### Results for films with (11-20) faces: band gap, ionisation energy and electron affinity

This table collects our r2SCAN results for the band gap, ionisation energy and electron affinity of 9 films with (11-20) faces. We run all calculations in VASP.

```
crystal            crystal structure    film  band gap (eV)  ionisation energy (eV)  electron affinity (eV)
LaCuO2(11-20)                   R-3m   7.7 Å            2.4                    3.71                    1.35
BaNa2S2(11-20)                 P-3m1  11.4 Å            2.9                    4.51                    1.63
CsLuS2(11-20)                   R-3m   6.0 Å            2.2                    4.00                    1.82
BaAgAs(11-20)               P6_3/mmc   9.1 Å            0.7                    3.43                    2.73
ScGa3C3(11-20)                 P-6m2   6.9 Å            0.5                    3.82                    3.32
AlGa2InSb4(11-20)                R3m   8.8 Å            1.0                    4.86                    3.90
AlTlAsP(11-20)                  P3m1   8.2 Å            1.2                    5.34                    4.14
ZnHgSe2(11-20)                  P3m1   8.3 Å            1.6                    5.90                    4.34
Al2GaAs2P(11-20)                P3m1   5.9 Å            0.7                    5.62                    4.93
```

Of all entries, Al2GaAs2P(11-20) shows the largest electron affinity (4.93 eV) and LaCuO2(11-20) the smallest electron affinity (1.35 eV). The ionisation energy tends to rise with the electron affinity: where the electron affinity is larger, the ionisation energy is mostly higher too. The tendency does not hold for BaAgAs(11-20) and BaNa2S2(11-20). Although BaAgAs(11-20) has the larger electron affinity of the two, 2.73 eV against 1.63 eV, its ionisation energy of 3.43 eV is lower than the 4.51 eV of BaNa2S2(11-20). Averaged over the 3 crystals that contain aluminium, the electron affinity is 4.32 eV, against 2.53 eV for the remaining crystals.